The table lists the band gaps of 7 crystals of space group P2/c, calculated with HSEsol in VASP 6.6.1. The structures come from a prior relaxation with r2SCAN+D3(BJ). The formula alone fixes the mean atomic mass, so it is not a calculated result.

| crystal | mean atomic mass (u) | band gap (eV) |
|---|---|---|
| Cd2SO4 | 46 | 2.5 |
| Cu2SO4 | 32 | 2.4 |
| Zn2SO4 | 32 | 3.6 |
| ZrCl4 | 47 | 4.8 |
| HfCl4 | 64 | 5.2 |
| Hg2SO4 | 71 | 3.0 |
| Mg2SO4 | 21 | 1.3 |

The band gap peaks at 5.2 eV for HfCl4 and bottoms out at 1.3 eV for Mg2SO4. A larger band gap tends to go with a higher mean atomic mass. ZrCl4 and Hg2SO4 go against this tendency: ZrCl4 has the larger band gap (4.8 eV against 3.0 eV), yet its mean atomic mass is lower (47 u against 71 u). The series Zn2SO4 3.6 eV, Cd2SO4 2.5 eV, Hg2SO4 3.0 eV replaces one element by the next member of its group, and the band gap changes direction along the way.